### Calculated lattice parameter a and bulk modulus of crystals of the Cu3Au type

The lattice parameter a and bulk modulus were calculated for 13 crystals of the Cu3Au type. The method is PET-MAD-S 1.6. The program is UPET 0.3.1.

| crystal | a (Å) | bulk modulus (GPa) |
|---|---|---|
| BaIn3 | 4.99 | 31.07 |
| AuSn3 | 4.57 | 58.64 |
| ZrCd3 | 4.38 | 71.54 |
| Ag3Sb | 4.26 | 99.86 |
| Ag3Sn | 4.24 | 71.25 |
| Al3In | 4.18 | 74.51 |
| Ag3Au | 4.13 | 95.00 |
| YPt3 | 4.11 | 154.65 |
| Au3Pd | 4.09 | 118.99 |
| Ag3Pd | 4.06 | 100.18 |
| NbIr3 | 3.90 | 269.70 |
| Al3Cu | 3.87 | 99.52 |
| Cu3Pd | 3.67 | 137.12 |

- The bulk modulus ranges from 31.07 GPa for BaIn3 to 269.70 GPa for NbIr3.
- The bulk modulus and the lattice parameter a tend to move in opposite directions. A higher bulk modulus mostly goes with a smaller lattice parameter a.
- One exception is YPt3. It has a higher bulk modulus than Al3Cu (154.65 GPa against 99.52 GPa), but a larger lattice parameter a (4.11 Å against 3.87 Å).
- Compare also Ag3Sb with Al3In. Ag3Sb has the higher bulk modulus of the two (99.86 GPa and 74.51 GPa). Even so, the lattice parameter a of Ag3Sb is larger: 4.26 Å, against 4.18 Å for Al3In.
- Consider Cu3Pd 137.12 GPa, Ag3Pd 100.18 GPa, Au3Pd 118.99 GPa. One element goes down a group from each crystal to the next. The bulk modulus does not change in one direction.